### Entropy at 298 K and elastic constant C13 computed for crystals of space group P4/nmm

For 18 crystals of space group P4/nmm we calculated the entropy at 298 K and elastic constant C13 with PBEsol, using VASP 6.6.1, and the results are collected in the table below.

```
crystal  entropy at 298 K (J/(K·mol of atoms))  C13 (GPa)
NbWC                                      23.1        194
HfAg                                      40.5        112
RbLiSe                                    37.7         16
ZrSiS                                     22.1         82
MoSiAs                                    28.8        121
HfSiO                                     23.3         90
TaSiBi                                    33.0         85
CaAgTeF                                   38.1         45
NaLiS                                     26.0         24
LiBeAs                                    22.7         22
LiBeSb                                    28.1         19
HfGeSe                                    32.9         79
KZnSb                                     43.5         16
BaHI                                      35.3         20
HfSnSe                                    38.6         55
CaZnSbF                                   36.1         36
WMo                                       30.8        195
KMgP                                      30.7         19
```

The highest entropy at 298 K in the table belongs to KZnSb, at 43.5 J/(K·mol of atoms), while ZrSiS has the lowest, at 22.1 J/(K·mol of atoms). Within this table, the entropy at 298 K and the elastic constant C13 show no clear relation to each other. WMo and KMgP have nearly the same entropy at 298 K (30.8 J/(K·mol of atoms) and 30.7 J/(K·mol of atoms)), yet their elastic constant C13 differs clearly, 195 GPa against 19 GPa. Taken as a group, the 4 crystals that contain silicon average 26.8 J/(K·mol of atoms) in entropy at 298 K, against 33.1 J/(K·mol of atoms) for all other entries.